## Crystals that contain indium compared by density, formation energy, minimum direct gap and volume per atom

Collected here are 11 crystals that contain indium together with their density, formation energy, minimum direct gap and volume per atom, as calculated in the unnamed plane-wave code with r2SCAN+rVV10.

\begin{tabular}{lrrrrr}
\hline
crystal & structure & density (g/cm³) & formation energy (eV/atom) & minimum direct gap (eV) & volume per atom (Å³) \\
\hline
Ga3InTeSe3 & P3m1 & 5.25 & -0.58 & 0.8 & 27.209 \\
GaInS2 & P6\_3mc & 4.32 & -0.76 & 1.5 & 23.898 \\
In2Ge2O5 & P-3m1 & 6.32 & -1.17 & 0.6 & 13.273 \\
Ga3InSe4 & P3m1 & 5.18 & -0.65 & 1.1 & 25.653 \\
Zn2AlInO5 & P6\_3/mmc & 5.78 & -2.19 & 2.1 & 11.263 \\
GaIn3Se3S & P3m1 & 5.17 & -0.67 & 0.9 & 27.415 \\
InB2PN2 & Amm2 & 3.91 & -0.06 & 0.9 & 13.824 \\
Ba2InSbO6 & P4/mmm & 7.05 & -2.43 & 1.8 & 14.301 \\
ScIn3O6 & R3 & 6.50 & -2.38 & 2.9 & 12.393 \\
Sc3AlInN5 & R3m & 5.26 & -1.59 & 2.0 & 10.948 \\
Sc3GaInN5 & R3m & 5.80 & -1.38 & 2.1 & 11.151 \\
\hline
\end{tabular}

The density ranges from 3.91 g/cm³ for InB2PN2 up to 7.05 g/cm³ for Ba2InSbO6. On the whole, the formation energy is lower where the density is higher, although the rule is not strict.

Ga3InTeSe3 and GaInS2 provide a counterexample. The density of Ga3InTeSe3 is higher (5.25 g/cm³ against 4.32 g/cm³), but the formation energy of Ga3InTeSe3 is higher (-0.58 eV/atom against -0.76 eV/atom). A mean density of 6.41 g/cm³ belongs to the 4 crystals that contain oxygen, and one of 4.98 g/cm³ to all the others. It should be kept in mind that such calculations do not establish that all of these crystals can be prepared, since some of them exist only on paper.